## Calculated lattice parameter a, density of states near the Fermi level and band gap for crystals of space group Pnnm

The values of lattice parameter a, density of states near the Fermi level and band gap below were calculated, not measured. They cover 11 crystals of space group Pnnm and were obtained with PBE in CP2K.

```
crystal	a (Å)	DOS within 0.2 eV of the Fermi level (states/eV per atom)	band gap (eV)
CuS2	4.725	0.4	0.00
MgSi2B2	5.642	0.2	0.00
CoAs2	5.135	0.3	0.00
Co2C	4.364	0.9	0.00
MnS2	4.712	0.3	0.00
CuSe2	5.062	0.5	0.00
NiAs2	4.800	0.4	0.00
PtAs2	4.871	0.1	0.00
AuSe2	5.134	0.5	0.00
CoSb2	5.659	0.4	0.00
IrTe2	5.603	0.8	0.00
```

Knowing the lattice parameter a of a crystal here says little about its density of states near the Fermi level. CoSb2 has the largest lattice parameter a in the table, at 5.659 Å. Co2C has the smallest, at 4.364 Å.